We calculated the density, formation energy and mean nearest-neighbour distance of 8 crystals that contain indium with revPBE+D3(BJ) in Quantum ESPRESSO, and the results are listed below. The mean atomic mass is fixed by the formula, so it is not a calculated result like the rest.

| crystal | density (g/cm³) | formation energy (eV/atom) | mean atomic mass (u) | mean nearest-neighbour distance (Å) |
|---|---|---|---|---|
| InSb (rock salt) | 7.144 | 0.024 | 118.29 | 3.02 |
| InAs (rock salt) | 6.968 | -0.042 | 94.87 | 2.83 |
| AlIn2SbAs2 (P3m1) | 5.207 | -0.089 | 88.04 | 2.57 |
| AlIn2SbP2 (P3m1) | 4.693 | -0.101 | 73.39 | 2.49 |
| InN (rock salt) | 8.422 | 0.177 | 64.41 | 2.33 |
| AlIn2SbN2 (P3m1) | 6.382 | -0.284 | 67.73 | 2.14 |
| Ga3InN4 (P3m1) | 6.345 | -0.338 | 47.50 | 1.97 |
| InBPN (P3m1) | 5.239 | -0.167 | 42.65 | 1.81 |

On the whole, crystals with a larger mean nearest-neighbour distance also have a higher mean atomic mass, though not every pair follows this. InN goes against this: its mean nearest-neighbour distance is larger than that of AlIn2SbN2 (2.33 Å against 2.14 Å), yet its mean atomic mass is lower (64.41 u against 67.73 u). Of all the crystals in the table, InSb has the largest mean nearest-neighbour distance at 3.02 Å, while InBPN has the smallest mean nearest-neighbour distance at 1.81 Å.